The following table covers 8 crystals that contain antimony and gives their mean nearest-neighbour distance and density as calculated with GFN1-xTB in tblite 0.8.0. We take the mean atomic mass from the formula. It is not a calculation result.

```
crystal             mean nearest-neighbour distance (Å)  density (g/cm³)  mean atomic mass (u)
B4SbAs2P (P-42m)                                   2.04              5.3                  43.2
Ga3SbN4 (Cm)                                       2.00              6.1                  48.4
Al4Ga4SbAs7 (Pm)                                   2.45              4.6                  64.6
Al2Ga2SbAs3 (Fmm2)                                 2.46              4.7                  67.5
AlGa4SbAs4 (Cm)                                    2.48              4.9                  72.7
Ga4SbAs3 (I-42m)                                   2.52              5.1                  78.2
In4SbAsP2 (P1)                                     2.61              5.2                  89.7
In4SbAs2P (I-4)                                    2.63              5.4                  95.2
```

The mean nearest-neighbour distance ranges from 2.00 Å for Ga3SbN4 up to 2.63 Å for In4SbAs2P. Crystals with a larger mean nearest-neighbour distance mostly have a higher mean atomic mass as well. Compare B4SbAs2P and Ga3SbN4. The mean nearest-neighbour distance of B4SbAs2P is larger, 2.04 Å against 2.00 Å, yet its mean atomic mass of 43.2 u is lower than the 48.4 u of Ga3SbN4.